### Calculated density and volume per atom for a set of crystals that contain oxygen

Below are SevenNet-0 values of density and volume per atom for 17 crystals that contain oxygen, obtained with SevenNet. The mean atomic mass requires no calculation beyond the formula. Calculations of this kind cannot confirm that every crystal here can be made. Some exist only on paper.

```
crystal	structure	density (g/cm³)	mean atomic mass (u)	volume per atom (Å³)
Sc3AlO6	Cm	3.720	25.8	11.5
ZrTi3O8	P-4m2	4.003	30.2	12.5
TiSiO4	Cmmm	4.154	23.3	9.3
Mg2TiSnO6	R3	4.640	31.1	11.1
TiFeO3	R3c	4.640	30.3	10.9
MgCdO2	P3m1	4.804	42.2	14.6
RuWO5	I4mm	4.896	52.1	17.7
Mg5Cd2O7	I4/mmm	4.909	32.7	11.1
YNbO4	Cmmm	4.915	41.0	13.8
BaSr3Zr2O8	Amm2	5.151	50.8	16.4
TaSbO4F2	I-42m	5.559	50.6	15.1
Li4TaNb2BiO12	R3	5.861	39.8	11.3
ZrTi2PbO6	R32	6.768	49.0	12.0
LuYO2F2	R3m	7.132	55.6	13.0
Hf3SnO8	C2/m	8.519	65.2	12.7
TiRuPb2O6	Pmm2	8.543	65.9	12.8
LiInIr4O8	F-43m	9.667	72.8	12.5
```

Among these crystals, LiInIr4O8 shows the highest density and Sc3AlO6 the lowest, with 9.667 g/cm³ and 3.720 g/cm³. Where the density is higher, the mean atomic mass is usually higher too. An exception is Li4TaNb2BiO12: its density is higher than that of RuWO5 (5.861 g/cm³ against 4.896 g/cm³), yet its mean atomic mass is lower (39.8 u against 52.1 u). Despite heavier atoms, RuWO5 falls below Li4TaNb2BiO12 in density since its volume per atom, 17.7 Å³, is larger than 11.3 Å³.